# Defect formation energy and maximum shift of a host atom of tungsten vacancies

The values in the table were obtained from PBEsol calculations in the unnamed code and cover the defect formation energy and maximum shift of a host atom of 14 tungsten vacancies.

```
crystal    crystal structure                                               defect  defect formation energy (eV)  max. shift of a host atom (Å)
WMoN2                   P3m1            W vacancy (site 1 of 2), cell of 31 atoms                          0.33                          0.148
WGe2                  I4/mmm                          W vacancy, cell of 47 atoms                          1.27                          0.062
Nb2W2AsP3               Fmm2                          W vacancy, cell of 23 atoms                          1.59                          0.173
RuWSi                  P-62m                          W vacancy, cell of 26 atoms                          1.65                          0.364
Ta4Ru3W               I4/mmm                          W vacancy, cell of 31 atoms                          1.82                          0.072
WN                  wurtzite                          W vacancy, cell of 35 atoms                          1.87                          0.228
WSi2                  P6_222                          W vacancy, cell of 26 atoms                          2.20                          0.124
W3Mo2                 I4/mmm   W vacancy (next to 4 Mo and 4 W), cell of 24 atoms                          3.23                          0.022
NbWSi3Ge                  Pm  W vacancy (next to 4 Ge and 6 Si), cell of 23 atoms                          3.69                          0.140
Nb5W2                 I4/mmm                          W vacancy, cell of 34 atoms                          3.86                          0.071
Co3W                P6_3/mmc                          W vacancy, cell of 23 atoms                          3.95                          0.066
NbWSe2S2                   –                   W vacancy, sheet, cell of 35 atoms                          5.12                          0.275
GaCuW2O8                  P2            W vacancy (4-fold site), cell of 23 atoms                         11.56                          0.349
WO3                ReO3 type                          W vacancy, cell of 31 atoms                         18.72                          0.027
```

No clear connection between the defect formation energy and the maximum shift of a host atom was found in this set. The W vacancy in RuWSi gave the largest maximum shift of a host atom of all the crystals listed (0.364 Å), and the W vacancy in W3Mo2 gave the smallest maximum shift of a host atom (0.022 Å).

All defects were treated as neutral. Their energies were taken relative to the pure elements, with which the atoms were exchanged.